The 11 films with (110) faces in the table below were treated with LDA in GPAW, and their calculated work function and density of states near the Fermi level are listed. Structural relaxation had been performed separately, using PBEsol, before the properties were calculated.

```
crystal,crystal structure,film,work function (eV),DOS within 0.2 eV of the Fermi level (states/eV per atom)
MnAu4(110),I4/m,9.1 Å,5.08,0.36
GaPt(110),–,"10 Å, Ga at the surface",4.95,0.37
Cu2AuSn3(110),C2/m,12.4 Å,4.50,0.42
Li2AgPb(110),F-43m,7.0 Å,4.13,0.44
Li2GaPd(110),F-43m,6.4 Å,3.85,0.50
CoNiSiGe(110),Pmc2_1,8.4 Å,4.76,0.56
TaWMo(110),–,"9 Å, Ta at the surface",4.97,0.76
PtIr4(110),I4/m,12.9 Å,5.47,1.14
Co(110),fcc,11.0 Å,4.78,1.22
Ta(110),bcc,9.3 Å,5.03,1.28
TaNbMo2(110),Heusler,4.5 Å,4.70,1.42
```

No clear relationship between the density of states near the Fermi level and the work function is apparent in this table. The mean density of states near the Fermi level is 1.15 states/eV per atom for the 3 crystals that contain tantalum and 0.63 states/eV per atom for those that do not.